For 8 crystals of space group Pm, the density and volume per atom were calculated with PBE in VASP, and the table gathers the results. One column stands apart: the mean atomic mass follows from the composition, not from the calculations. Volumes calculated with PBE tend to be slightly larger than measured ones, which makes the densities slightly too low. A calculation can describe a crystal without showing that it can be made. Some of the crystals here exist only on paper.

\begin{tabular}{lrrr}
\hline
crystal & density (g/cm³) & volume per atom (Å³) & mean atomic mass (u) \\
\hline
TiSiSn2O8 & 5.57 & 10.96 & 36.8 \\
ZnBe2Al2Pd & 4.64 & 14.54 & 40.6 \\
TaNb3O10 & 4.13 & 17.80 & 44.3 \\
Ni3RuSi2Ge2 & 7.43 & 13.37 & 59.8 \\
Si2GeSn & 4.15 & 24.77 & 61.9 \\
VPd2PtSi4 & 8.02 & 14.79 & 71.4 \\
Ni3PtGe4 & 9.43 & 14.56 & 82.7 \\
CoPt3Ge4 & 12.20 & 15.90 & 116.8 \\
\hline
\end{tabular}

- No other crystal in the table reaches the density of CoPt3Ge4, 12.20 g/cm³, and none falls below that of TaNb3O10, 4.13 g/cm³.
- As a rule, though not without exceptions, the mean atomic mass is higher where the density is higher.
- One pair that goes against it is TiSiSn2O8 and TaNb3O10. Although TiSiSn2O8 has the higher density, 5.57 g/cm³ compared with 4.13 g/cm³, its mean atomic mass of 36.8 u is lower than the 44.3 u of TaNb3O10.
- TaNb3O10 has heavier atoms than TiSiSn2O8, yet it is the less dense crystal. The explanation lies in the volume per atom, 17.80 Å³ for TaNb3O10 and 10.96 Å³ for TiSiSn2O8. Dividing the mean atomic mass by this larger volume gives TaNb3O10 the lower density.
- Splitting the table helps: the 3 entries that contain platinum average 9.88 g/cm³ in density, the remaining ones 5.18 g/cm³.